The values of effective hole mass and band gap below were calculated, not measured. They cover 16 crystals of space group Amm2 and were obtained with r2SCAN in VASP.

| crystal | hole mass (mₑ) | band gap (eV) |
|---|---|---|
| Al4SbP3 | 0.275 | 0.7 |
| Sc6AlIn3N10 | 0.550 | 0.8 |
| ZnCd3Te2Se2 | 0.216 | 0.9 |
| NaLiTaNbSe6 | 0.873 | 1.0 |
| ZnCd3Te3Se | 0.223 | 1.1 |
| Al4SbAs3 | 0.246 | 1.1 |
| AlGaIn2AsP3 | 0.217 | 1.2 |
| In5PS4Cl2 | 0.471 | 1.2 |
| Al3InAs4 | 0.229 | 1.6 |
| Y3BiSe2O4 | 0.648 | 2.2 |
| Na3Ta2NbB2O12 | 1.978 | 2.8 |
| ZrHfPb2O6 | 0.602 | 3.1 |
| Zr2SnPb3O9 | 0.829 | 3.2 |
| NaLaZr2O6 | 1.474 | 3.9 |
| SrCaHf2O6 | 1.284 | 4.4 |
| KYHf2O6 | 1.570 | 4.6 |

Sorting by the effective hole mass roughly sorts the crystals by the band gap as well, in the same direction. One exception involves Sc6AlIn3N10 and AlGaIn2AsP3. Of the two, Sc6AlIn3N10 has the larger effective hole mass, 0.550 mₑ to 0.217 mₑ. Its band gap, at 0.8 eV, is smaller than the 1.2 eV of AlGaIn2AsP3. The effective hole mass ranges from 0.216 mₑ for ZnCd3Te2Se2 to 1.978 mₑ for Na3Ta2NbB2O12.